Below are 9 crystals that contain iridium. We calculated their formation energy and density with PBEsol, using VASP 6.6.1.

| crystal | formation energy (eV/atom) | density (g/cm³) |
|---|---|---|
| IrRe3 (I4/mmm) | -0.09 | 21.656 |
| PtIrSi (Pm) | -0.50 | 16.124 |
| Co2RhIr (R-3m) | 0.07 | 13.915 |
| Ag3Ir (Cu3Au type) | 0.41 | 13.518 |
| Al6RhIr5 (P4/mmm) | -0.97 | 12.726 |
| Pt3IrSi4 (Cm) | -0.77 | 12.607 |
| TiIrAs (half-Heusler) | -0.84 | 10.318 |
| Ni6PtIrSi8 (Pm) | -0.63 | 7.968 |
| NaSr6LiIr2O12 (R32) | -2.21 | 6.266 |

Ag3Ir has the highest formation energy in the table, with 0.41 eV/atom. NaSr6LiIr2O12 has the lowest formation energy, with -2.21 eV/atom. Crystals with a higher density tend to have a higher formation energy as well. Compare Al6RhIr5 (density 12.726 g/cm³, formation energy -0.97 eV/atom) with Ni6PtIrSi8 (density 7.968 g/cm³, formation energy -0.63 eV/atom). Al6RhIr5 has the higher density, yet the lower formation energy.